# Formation energy and Young's modulus of crystals of space group Pm that contain germanium

All values in the following table come from PET-OMAD-S calculations in UPET and give the formation energy and Young's modulus of 9 crystals of space group Pm that contain germanium.

\begin{tabular}{lrr}
\hline
crystal & formation energy (eV/atom) & Young's modulus (GPa) \\
\hline
Mo4SiGe7 & -0.293 & 269.0 \\
HfTi3Si2Ge2 & -0.773 & 204.5 \\
HfSi3Ge2N8 & -0.855 & 177.2 \\
PdPt3Si3Ge & -0.659 & 164.3 \\
TiPd3Si3Ge & -0.534 & 129.1 \\
Si5Ge4SnC2 & 0.226 & 92.9 \\
SiGe10Sn & 0.025 & 89.4 \\
Si4Ge6SnPb & 0.101 & 84.7 \\
GeSn2Pb & 0.134 & 41.7 \\
\hline
\end{tabular}

As a rule of thumb for this table, a higher formation energy goes along with a lower Young's modulus, though not in every case. The tendency does not hold for Mo4SiGe7 and HfSi3Ge2N8. Although the formation energy of Mo4SiGe7 is higher (-0.293 eV/atom against -0.855 eV/atom), its Young's modulus is higher than that of HfSi3Ge2N8 (269.0 GPa against 177.2 GPa).

The highest formation energy in the table belongs to Si5Ge4SnC2 (0.226 eV/atom), and the lowest to HfSi3Ge2N8 (-0.855 eV/atom). For the 4 crystals that contain tin, the formation energy averages 0.122 eV/atom, whereas the other crystals come to -0.623 eV/atom on average.